Using Quantum ESPRESSO 7.5 with WC, density and lattice parameter a were calculated for 7 crystals of space group P2_13. The table gives the results. No calculation lies behind the mean atomic mass. It is fixed by the composition in the formula.

| crystal | density (g/cm³) | mean atomic mass (u) | a (Å) |
|---|---|---|---|
| PtSi | 12.49 | 111.58 | 4.91 |
| HfSO | 8.31 | 75.52 | 5.66 |
| RuSi | 8.25 | 64.58 | 4.70 |
| CoSi | 6.83 | 43.51 | 4.39 |
| FeSi | 6.49 | 41.97 | 4.41 |
| NiSi | 6.42 | 43.39 | 4.48 |
| SnSO | 5.88 | 55.59 | 5.73 |

The density ranges from 5.88 g/cm³ for SnSO to 12.49 g/cm³ for PtSi. In general, mean atomic mass and density go up together here, with a few departures. Compare SnSO with FeSi. The mean atomic mass of SnSO is 55.59 u, that of FeSi 41.97 u, and yet the density of SnSO (5.88 g/cm³) is lower than that of FeSi (6.49 g/cm³). SnSO is less dense than FeSi although its atoms are heavier. They take up more room: 15.698 Å³ per atom against 10.737 Å³. Since density is mean atomic mass over volume per atom, that accounts for it.